For this exercise we took 8 crystals that contain silicon and calculated their density and band gap with LDA, using CP2K 2026.2. The results are in the table.

```
crystal,density (g/cm³),band gap (eV)
Si7Ge3Pb2 (Cm),5.2,0.000
La5Si3 (I4/mcm),6.1,0.000
Zr2SiGeO8 (Imm2),5.5,2.342
NaLaNi4Si2 (P-6m2),5.7,0.000
Si2SnC3 (P3m1),5.0,0.814
Ge2SiN4 (Imma),6.0,2.405
Si4C (C2/m),2.7,0.000
SiGe3 (Pmn2_1),4.8,0.241
```

We looked for a trend between the density and the band gap and did not find one in this table. It was also useful to average by group. For the 4 crystals that contain germanium, the mean band gap came to 1.247 eV, compared with 0.203 eV for the remaining crystals. We compared La5Si3 and Ge2SiN4, which had nearly the same density: 6.1 g/cm³ and 6.0 g/cm³. Their band gap came out clearly different, at 0.000 eV and 2.405 eV. Band gaps from LDA usually fall below the measured values.